# Crystals of space group P4/mmm: density of states near the Fermi level, mean nearest-neighbour distance, formation energy and maximum zone-centre phonon frequency without LO shift

So what's in the table: 14 crystals of space group P4/mmm, with density of states near the Fermi level, mean nearest-neighbour distance, formation energy and maximum zone-centre phonon frequency without LO shift for each, worked out using PBE in VASP.

```
crystal  DOS within 0.2 eV of the Fermi level (states/eV per atom)  mean nearest-neighbour distance (Å)  formation energy (eV/atom)  max. phonon at Γ, no LO shift (cm⁻¹)
Al2CoMo                                                      0.635                                2.530                     -0.3338                                   361
AlIn                                                         0.428                                3.121                      0.1721                                   194
TiNbCo2                                                      0.759                                2.551                     -0.2699                                   281
TaCo2Ir                                                      0.838                                2.643                     -0.3944                                   230
Cd2CuAg                                                      0.277                                2.830                      0.0029                                   153
LiInSe                                                       0.364                                2.689                     -0.5146                                   273
InAg6Sn                                                      0.282                                2.996                     -0.0212                                   138
LaZnPt2                                                      0.402                                2.845                     -0.7087                                   163
FePt                                                         0.664                                2.695                     -0.2323                                   226
FeSi2                                                        0.376                                2.349                     -0.3862                                   541
Ta3Al5                                                       0.445                                2.810                     -0.2285                                   314
TiRu2Mo                                                      0.777                                2.646                     -0.2682                                   276
HfWO4                                                        0.780                                2.154                     -2.3981                                   631
LaIn2Sn                                                      0.537                                3.346                     -0.5375                                   141
```

Maximum zone-centre phonon frequency without LO shift and mean nearest-neighbour distance mostly pull in opposite directions in this table. One exception is Ta3Al5 against TaCo2Ir: Ta3Al5 has the higher maximum zone-centre phonon frequency without LO shift (314 cm⁻¹ versus 230 cm⁻¹), but its mean nearest-neighbour distance is larger, 2.810 Å versus 2.643 Å. HfWO4 has the highest maximum zone-centre phonon frequency without LO shift here, 631 cm⁻¹. At the other end is InAg6Sn, with 138 cm⁻¹.